Below are 12 films with (001) faces with their work function and density of states near the Fermi level. Each value was calculated in GPAW with PBE. Before these calculations, all structures had been relaxed with PBEsol.

| crystal | crystal structure | film | work function (eV) | DOS within 0.2 eV of the Fermi level (states/eV per atom) |
|---|---|---|---|---|
| ScBi(001) | rock salt | 9.0 Å | 4.0 | 0.21 |
| IrS2(001) | Pa-3 | 5.7 Å | 5.0 | 0.91 |
| TiSi2(001) | – | 8 Å, Ti at the surface | 3.7 | 0.78 |
| YSb(001) | – | 12 Å, Y at the surface | 4.1 | 0.14 |
| TiB(001) | Pnma | 6.8 Å | 3.7 | 0.79 |
| AlCo(001) | P2_13 | 9.1 Å | 4.5 | 1.17 |
| NiSi(001) | P2_13 | 8.9 Å | 4.7 | 0.31 |
| NbSi2(001) | I4/mmm | 8.2 Å | 4.1 | 0.37 |
| Al5Co(001) | P2/m | 13.0 Å | 4.1 | 0.54 |
| IrO2(001) | Pa-3 | 7.3 Å | 5.5 | 0.71 |
| Ti3Sn(001) | Cmcm | 7.0 Å | 4.2 | 1.79 |
| MoAs(001) | Pnma | 12.8 Å | 4.6 | 0.75 |

In this table, the work function says little about the density of states near the Fermi level. Among these crystals, the density of states near the Fermi level of Ti3Sn(001) is highest, at 1.79 states/eV per atom. The density of states near the Fermi level of YSb(001) is lowest, at 0.14 states/eV per atom. Mean density of states near the Fermi level: 1.12 states/eV per atom for the 3 crystals that contain titanium, 0.57 states/eV per atom for the others.